On the volume per atom and density of crystals that contain titanium

What follows is a table of 10 crystals that contain titanium together with their volume per atom and density. The values are not measured but calculated, using SevenNet-l3i5 as implemented in SevenNet.

```
crystal,structure,volume per atom (Å³),density (g/cm³)
HfTi3CN3,P4mm,10.40,7.51
NaTi2O4,Imm2,12.44,3.48
SrZrTiSnO6,F-43m,13.46,5.45
TiIrRu2Si4,Pm,13.62,8.45
Ti2VSi6,Fmmm,13.69,4.25
TiV,Cmmm,15.16,5.41
HfTiSi2,Pmn2_1,16.09,7.29
TiCrCo2Sb2,R3m,16.84,7.58
HfTiW4,F-43m,18.02,14.77
TiS2,rutile,19.95,3.11
```

No clear connection between the volume per atom and the density can be made out in this table. The relation used here is simple: density is mean atomic mass divided by volume per atom, and with mass in u and volume in Å³ the result becomes g/cm³ on multiplication by 1.6605. Among these crystals the volume per atom is largest for TiS2, at 19.95 Å³, and smallest for HfTi3CN3, at 10.40 Å³.